This section reports the Young's modulus and Poisson's ratio of 12 crystals that contain selenium. The values were calculated with UPET 0.3.1, using PET-MAD-S 1.6+D3(BJ).

```
crystal      structure  Young's modulus (GPa)  Poisson's ratio
W4Se5O3             Cm                     77             0.25
Zn4HgSe2S3         R3m                     70             0.33
W2TeSe3           Imm2                     69             0.23
Sn3SeS5           P3m1                     56             0.26
ZrHf3Se8           P-1                     55             0.22
Zn2BeHg3Se6         Cm                     55             0.34
Bi2Sb2Se5S        C2/m                     54             0.26
Hf4PtSe2S8          Cm                     53             0.24
ZrHf2Se4S2          Cm                     53             0.24
Bi4Te3SeS2          Cm                     50             0.24
Ga12Te9SeS2       P31m                     44             0.24
In4TeSeS2         P3m1                     38             0.28
```

The lowest Poisson's ratio was calculated for ZrHf3Se8, 0.22, whereas Zn2BeHg3Se6 reaches the highest Poisson's ratio in the set, 0.34. The Young's moduli and Poisson's ratios in the table show no consistent connection. The 3 crystals that contain hafnium have a mean Poisson's ratio of 0.23, against 0.27 for the rest.